## Table of mean nearest-neighbour distance and density for crystals of space group Pm-3m

For 14 crystals of space group Pm-3m, the mean nearest-neighbour distance and density were calculated with r2SCAN+D3(BJ) using GPAW, and the results are given in the following table. No calculation was needed for the mean atomic mass, which was derived from the formula of each crystal.

```
crystal   mean nearest-neighbour distance (Å)  mean atomic mass (u)  density (g/cm³)
CaB6                                     1.86                    15             2.49
As                                       2.69                    75             6.40
Ba3AsN                                   2.93                   100             5.23
SrB6                                     1.89                    22             3.48
In                                       3.01                   115             7.02
Sn                                       3.04                   119             7.04
Sr3MgO                                   2.86                    61             3.41
Na3AgBr4                                 2.92                    62             4.13
LaB6                                     1.85                    29             4.78
Bi                                       3.23                   209            10.30
Ca3MgO                                   2.67                    32             2.21
KNa3H4                                   2.51                    14             1.47
Si                                       2.52                    28             2.93
Ba3MgO                                   3.03                    90             4.30
```

Crystals with a higher mean atomic mass tended to have a larger mean nearest-neighbour distance as well. Compared with KNa3H4, LaB6 had a higher mean atomic mass, 29 u against 14 u, and yet a smaller mean nearest-neighbour distance, 1.85 Å against 2.51 Å, contrary to the tendency. The largest mean nearest-neighbour distance in the table was that of Bi (3.23 Å), and the smallest was that of LaB6 (1.85 Å).